For 10 crystals of space group C2/m, the table gives the mean nearest-neighbour distance and band gap as calculated with rev-vdW-DF2 in VASP 6.6.1.

```
crystal    mean nearest-neighbour distance (Å)  band gap (eV)
CoAuSn4                                 2.7973          0.000
FeNiI4                                  2.7474          0.000
ZrHfSe3S                                2.6401          0.169
Sn2SeS3                                 2.6071          0.693
MnBiSe3                                 2.5545          0.000
ZrHf4S10                                2.5430          0.845
BiS2                                    2.4699          0.967
ZnGeO2                                  2.0446          0.875
AlPN2                                   1.7176          1.254
FeTe2C2N2                               1.5291          0.664
```

The mean nearest-neighbour distance and the band gap mostly move in opposite directions in this table. BiS2 and FeTe2C2N2 break the tendency. The mean nearest-neighbour distance is larger for BiS2 (2.4699 Å, against 1.5291 Å), while the band gap is larger for BiS2 (0.967 eV, against 0.664 eV). Another exception appears when we compare ZrHfSe3S with MnBiSe3. Although ZrHfSe3S shows the larger mean nearest-neighbour distance (2.6401 Å against 2.5545 Å for MnBiSe3), its band gap is larger, with 0.169 eV against 0.000 eV. For MnBiSe3 and ZrHf4S10, the mean nearest-neighbour distance is almost equal at 2.5545 Å and 2.5430 Å, whereas the band gap comes to 0.000 eV and 0.845 eV.